Table of density and maximum zone-centre phonon frequency without LO shift for crystals of space group P6_3mc

The table holds density and maximum zone-centre phonon frequency without LO shift for 18 crystals of space group P6_3mc. The values come from PBE+D3(BJ) calculations run in VASP.

```
crystal  density (g/cm³)  max. phonon at Γ, no LO shift (cm⁻¹)
ReTeS                9.6                                   379
MoTeSe               7.7                                   321
VBiC2                7.1                                   725
NbTeSe               7.1                                   282
BiTeCl               6.4                                   194
HfS2                 6.2                                   333
GaInTe2              5.6                                   246
TiTeS                5.2                                   370
LaTeCl               5.1                                   187
In2SeS               5.1                                   270
InTeCl               5.0                                   209
In2SbI               5.0                                   181
Ga2SeS               4.5                                   335
SnS2                 4.5                                   352
CaI2                 4.1                                   227
CdCl2                4.1                                   237
SiC                  3.2                                   915
Al2SeS               3.0                                   479
```

In this table, density and maximum zone-centre phonon frequency without LO shift show no clear relation. Replacing one element by the next one down its group raises the density each time: Al2SeS 3.0 g/cm³, Ga2SeS 4.5 g/cm³, In2SeS 5.1 g/cm³.